# Density of states near the Fermi level and defect formation energy in a set of point defects in crystals that contain antimony

Here I have collected density of states near the Fermi level and defect formation energy for 15 point defects in crystals that contain antimony. All values were calculated with PBEsol, using SIESTA.

\begin{tabular}{lrrrr}
\hline
crystal & crystal structure & defect & DOS within 0.4 eV of the Fermi level (states/eV per atom) & defect formation energy (eV) \\
\hline
SrCuSb & P6\_3/mmc & Sb-on-Cu antisite, cell of 24 atoms & 0.160 & 1.0 \\
Sr3Zn4Sb4 & Immm & Sr vacancy (17-fold site), cell of 32 atoms & 0.325 & 2.4 \\
In2AuSb2 & P-1 & Au-on-In antisite, cell of 30 atoms & 0.383 & 0.4 \\
InAuSb2 & P3m1 & In vacancy, cell of 35 atoms & 0.564 & 0.2 \\
MgCuSb & I-4m2 & Cu-on-Sb antisite, −1.5\% biaxial strain in the (001) plane, cell of 24 atoms & 0.183 & 1.8 \\
GaIn4Sb5 & R3m & Sb interstitial, cell of 31 atoms & 0.101 & 2.0 \\
Au5Sb & R32 & Au vacancy (next to 10 Au and 2 Sb), cell of 23 atoms & 0.316 & 0.8 \\
Ga2InB2Sb5 & R3m & Ga vacancy (site 2 of 2), cell of 29 atoms & 0.232 & 0.7 \\
Cu8Sb3As & P4mm & Cu vacancy (site 3 of 6), cell of 23 atoms & 0.319 & 0.2 \\
PdSb & NiAs type & Sb-on-Pd antisite, cell of 32 atoms & 0.439 & 1.4 \\
Li3Sb & Cu3Au type & Li vacancy (site 1 of 2), cell of 31 atoms & 0.425 & 1.3 \\
Sb & R-3m & C interstitial, cell of 33 atoms & 0.337 & 3.8 \\
Pt4Bi7Sb & R3 & Pt-on-Bi antisite (site 3 of 3), cell of 24 atoms & 0.420 & 1.7 \\
La2CuPdSb4 & P-4m2 & La-on-Pd antisite, cell of 32 atoms & 0.401 & 1.5 \\
Ga2InSbN2 & Imm2 & Sb vacancy, cell of 29 atoms & 0.133 & 0.2 \\
\hline
\end{tabular}

Defect formation energy and density of states near the Fermi level do not appear to be connected in any clear way here. The In vacancy in InAuSb2 has the highest density of states near the Fermi level here, at 0.564 states/eV per atom, and the Sb interstitial in GaIn4Sb5 the lowest, at 0.101 states/eV per atom. For the 3 entries that contain gallium, the mean density of states near the Fermi level is 0.155 states/eV per atom. The remaining entries give 0.356 states/eV per atom.

All defects are taken as neutral. Their energies refer to atoms exchanged with the pure elements.